Results for sheets that contain tellurium: band gap, effective electron mass, effective hole mass and energy above the bulk

The table below lists the band gap, effective electron mass, effective hole mass and energy above the bulk of 7 sheets that contain tellurium, which we calculate with r2SCAN+D3(BJ) in VASP.

| crystal | form | band gap (eV) | electron mass (mₑ) | hole mass (mₑ) | energy above the bulk (J/m²) |
|---|---|---|---|---|---|
| BiSbTe2Se | 3 layers | 0.554 | 0.10 | 1.2 | 0.302 |
| Bi3SbTe6 | 3 layers | 0.680 | 0.11 | 0.5 | 0.309 |
| BiTeCl | 3 layers | 0.438 | 0.19 | 1.5 | 0.343 |
| Ga3In3TeSe5 | 2 layers | 1.543 | 0.18 | 3.6 | 0.269 |
| BiTeI | 3 layers | 1.019 | 0.32 | 0.9 | 0.270 |
| Ga3In3Te2Se4 | 2 layers | 1.409 | 0.16 | 2.3 | 0.253 |
| Bi2Te3 | 3 layers | 0.813 | 0.10 | 0.4 | 0.320 |

The band gap and the energy above the bulk largely run against each other: a larger band gap usually comes with a lower energy above the bulk. Compared with BiSbTe2Se, Bi2Te3 has a larger band gap, 0.813 eV against 0.554 eV, but an energy above the bulk that is higher, 0.320 J/m² against 0.302 J/m². Splitting the table, we find a mean band gap of 1.169 eV for the 3 crystals that contain selenium and of 0.737 eV for the rest.